Results for crystals of four elements: volume per atom and maximum atomic spin moment

For 10 crystals of four elements, the volume per atom and maximum atomic spin moment were calculated with PBE+U using VASP 6.6.1. The results are tabulated below.

| crystal | structure | volume per atom (Å³) | max. spin moment of an atom (μB) |
|---|---|---|---|
| CsFeAs3O9 | P-6c2 | 17.1 | 4.2 |
| RbMgCoF6 | Imma | 15.3 | 3.3 |
| Na2LiCoF6 | P2_1/c | 11.5 | 3.3 |
| Cr2Fe3NiO8 | C2/m | 10.9 | 4.3 |
| CsMnNiF6 | Imma | 16.1 | 3.9 |
| VPbOF4 | Fdd2 | 15.1 | 1.1 |
| K6TiMnO7 | Pc | 19.6 | 2.9 |
| Na13LiMn2O9 | P3 | 14.5 | 4.5 |
| MgNiB3O7 | Cmme | 8.5 | 1.4 |
| Sr3CoRuO6 | C2/c | 13.8 | 2.7 |

Comparing the maximum atomic spin moment with the volume per atom gave no clear pattern for this set. Of the crystals in the table, K6TiMnO7 had the largest volume per atom (19.6 Å³) and MgNiB3O7 the smallest volume per atom (8.5 Å³).

The calculations left open whether each of these crystals can be made. Some were only ever described on paper.